We calculated the formation energy and Fermi velocity of 8 crystals that contain aluminium with rev-vdW-DF2, using VASP 6.6.1. The results are collected in the table.

| crystal | structure | formation energy (eV/atom) | mean Fermi velocity (×10⁵ m/s) |
|---|---|---|---|
| TaAlRhRu | P4mm | −0.652 | 4.3 |
| TiAl3 | I4/mmm | −0.409 | 4.5 |
| TaAl3 | I4/mmm | −0.319 | 3.4 |
| AlSbPN | P3m1 | −0.231 | 5.4 |
| AlP | P-6m2 | −0.186 | 4.0 |
| AlInBrN | R3m | −0.180 | 5.3 |
| AlCuTe2 | Amm2 | −0.102 | 8.7 |
| AlSbAsP | R3m | 0.079 | 8.6 |

The highest formation energy in the table belongs to AlSbAsP, at 0.079 eV/atom. The lowest belongs to TaAlRhRu, at −0.652 eV/atom. As a rule, the Fermi velocity is higher where the formation energy is higher, though the rule is not strict. Compare TaAl3 with TaAlRhRu. The formation energy of TaAl3 is higher (−0.319 eV/atom against −0.652 eV/atom), while its Fermi velocity is lower (3.4 ×10⁵ m/s against 4.3 ×10⁵ m/s), contrary to the tendency.